Listed here are 6 crystals of space group P4mm that contain oxygen with their band gap, formation energy and mean nearest-neighbour distance, each obtained from a PBE+D3(BJ) calculation in VASP.

```
crystal    band gap (eV)  formation energy (eV/atom)  mean nearest-neighbour distance (Å)
TiCuBi2O6          0.000                       −1.59                                1.985
CdCuSnO3           0.000                       −0.88                                2.097
ZnCdSnO3           0.265                       −1.06                                2.134
LuScCl2O2          3.988                       −3.09                                2.383
LuScBr2O2          3.486                       −3.00                                2.431
LuScI2O2           2.078                       −2.83                                2.509
```

In the series LuScCl2O2 3.988 eV, LuScBr2O2 3.486 eV, LuScI2O2 2.078 eV, where one element moves down its group, the band gap falls at each step. Looking across the table, formation energy tends to fall as band gap rises, although the trend is not strict. For ZnCdSnO3 and TiCuBi2O6, things go the other way: ZnCdSnO3 leads in band gap with 0.265 eV against 0.000 eV, but its formation energy is higher, at −1.06 eV/atom compared with −1.59 eV/atom. Of the crystals listed, 3 contain lutetium. Their mean band gap is 3.184 eV, while the remaining ones average 0.088 eV. From calculations of this kind alone, it cannot be said whether every one of these crystals can be made. Some exist only on paper.